This table holds net spin moment per atom and density of states near the Fermi level for 16 films that contain iron, all calculated in FLEUR MaX-R8.1 at the LDA level. Geometry came from a prior PBEsol relaxation.

```
crystal        crystal structure                     film  net moment per atom (μB)  DOS within 0.2 eV of the Fermi level (states/eV per atom)
Fe3Co(100)                  Pmma                    7.9 Å                      2.28                                                       1.01
Fe2Co(010)                     –   8 Å, Fe at the surface                      2.23                                                       1.12
FeCo(100)                   Cmmm                    8.3 Å                      2.15                                                       1.15
Fe2Co5(110)                    –   9 Å, Fe at the surface                      1.93                                                       1.20
Fe2CoO3(001)                   –  13 Å, Fe at the surface                      1.80                                                       0.85
Fe5Ni2(110)                    –  14 Å, Ni at the surface                      1.74                                                       1.11
Fe3Ni2(001)                 Immm                   19.7 Å                      1.67                                                       1.15
FeNi(110)                 P4/mmm                    8.7 Å                      1.62                                                       1.01
Fe5Cu2(110)                    –  14 Å, Cu at the surface                      1.52                                                       1.05
FeCoPt2(110)                   –   8 Å, Co at the surface                      1.35                                                       1.24
Fe2Ni2Ru(110)                  –   8 Å, Ru at the surface                      1.34                                                       1.30
FeNi3(111)            Cu3Au type                    4.0 Å                      1.15                                                       1.18
FeCoSnO3(001)                  –  13 Å, Sn at the surface                      1.13                                                       0.64
FeNiPt2(110)                Pmmm                    8.6 Å                      1.03                                                       1.22
FePt2Ru(110)                   –   8 Å, Ru at the surface                      0.69                                                       1.57
FeB(001)                       –    7 Å, B at the surface                      0.63                                                       0.83
```

Density of states near the Fermi level and net spin moment per atom show no clear relation in this table. For the 3 crystals that contain platinum, the mean net spin moment per atom comes to 1.02 μB. The other crystals give 1.63 μB.